**A table of Poisson's ratio and transverse speed of sound for crystals of space group Imma**

The table below lists the Poisson's ratio and transverse speed of sound of 9 crystals of space group Imma, all calculated with PET-OMat-S in UPET 0.3.1.

| crystal | Poisson's ratio | transverse speed of sound (km/s) |
|---|---|---|
| VRu | 0.3126 | 3.3 |
| ScFeRh | 0.2824 | 2.8 |
| CaAlIn | 0.2282 | 2.6 |
| Li2PtP2O7 | 0.1964 | 2.5 |
| NbCoAg | 0.3294 | 2.5 |
| GeSeS | 0.2725 | 2.2 |
| NaBiSe2 | 0.2447 | 1.9 |
| TiSnSe4 | 0.2610 | 1.9 |
| ScVW | 0.3927 | 1.8 |

The table spans transverse speed of sound values from 1.8 km/s for ScVW up to 3.3 km/s for VRu. There is no obvious link between Poisson's ratio and transverse speed of sound among these crystals. The 3 crystals that contain selenium have a mean transverse speed of sound of 2.0 km/s. The rest average 2.6 km/s.